For 9 crystals of two elements, the maximum zone-centre phonon frequency without LO shift and Fermi velocity were calculated with PW91 using Quantum ESPRESSO. The values are given below.

| crystal | structure | max. phonon at Γ, no LO shift (cm⁻¹) | mean Fermi velocity (×10⁵ m/s) |
|---|---|---|---|
| SrTl | CsCl type | 86 | 7.7 |
| CaCd | CsCl type | 164 | 6.9 |
| ScAg | CsCl type | 166 | 4.4 |
| ScRu | CsCl type | 216 | 5.3 |
| TiIn | P4/mmm | 227 | 3.5 |
| MgAg | CsCl type | 281 | 12.7 |
| TiAl | P4/mmm | 298 | 3.7 |
| TiN | rock salt | 506 | 7.0 |
| TiC | rock salt | 509 | 5.7 |

The highest Fermi velocity in the table is found for MgAg (12.7 ×10⁵ m/s), and the lowest Fermi velocity for TiIn (3.5 ×10⁵ m/s). No clear relation between maximum zone-centre phonon frequency without LO shift and Fermi velocity is seen in this table. The 4 crystals that contain titanium have a mean Fermi velocity of 5.0 ×10⁵ m/s. For the remaining crystals it is 7.4 ×10⁵ m/s.